# Table of computed bulk modulus, mean nearest-neighbour distance and shear modulus for crystals of four elements

We report the bulk modulus, mean nearest-neighbour distance and shear modulus of 20 crystals of four elements. Every value results from a calculation with PET-OMat-S in UPET.

| crystal | bulk modulus (GPa) | mean nearest-neighbour distance (Å) | shear modulus (GPa) |
|---|---|---|---|
| Co2WMoO8 (P2) | 142.39 | 1.90 | 58 |
| Li2TaSbO6 (P4/m) | 151.17 | 2.06 | 98 |
| TaNbVN3 (P-6m2) | 319.60 | 2.17 | 212 |
| TiNb3C2N2 (P-6m2) | 271.15 | 2.20 | 116 |
| ZrHfTi2N4 (Cmmm) | 260.67 | 2.21 | 138 |
| Co2NiPtSi8 (R3m) | 145.54 | 2.31 | 47 |
| ScZr2HfN (Cmc2_1) | 103.47 | 2.38 | 57 |
| HfMn3Fe3Si6 (P2) | 170.27 | 2.42 | 110 |
| AlInAsP (Pmn2_1) | 62.93 | 2.45 | 35 |
| PdRuSiGe (Pmn2_1) | 168.21 | 2.46 | 80 |
| TaNbGaCo3 (P-6m2) | 196.39 | 2.50 | 85 |
| Fe2Ni4PdIr (Pmmm) | 179.06 | 2.52 | 92 |
| ZrNbW2Si4 (Pm) | 185.80 | 2.55 | 91 |
| Mg2HgSe2S (I-4m2) | 46.69 | 2.56 | 17 |
| NiCuAuPt (Pmm2) | 171.89 | 2.65 | 56 |
| Mg3HgTe3S (P3m1) | 36.85 | 2.69 | 13 |
| Cu3Ag7Pd2Sn4 (Pm) | 85.29 | 2.80 | 21 |
| Ge6Te3Se2S (C2/m) | 50.86 | 2.84 | 32 |
| YZrHfTi (Cm) | 69.99 | 3.03 | 39 |
| CsSnI2Cl (P4/mmm) | 17.89 | 3.23 | 8 |

The shear modulus and the mean nearest-neighbour distance run in opposite directions: where the shear modulus is higher, the mean nearest-neighbour distance is usually smaller. HfMn3Fe3Si6 and Co2WMoO8 illustrate a departure: the shear modulus is 110 GPa for HfMn3Fe3Si6 and 58 GPa for Co2WMoO8, but the mean nearest-neighbour distance of HfMn3Fe3Si6 (2.42 Å) is larger than that of Co2WMoO8 (1.90 Å). CsSnI2Cl has the largest mean nearest-neighbour distance in the table (3.23 Å), and Co2WMoO8 has the smallest mean nearest-neighbour distance (1.90 Å).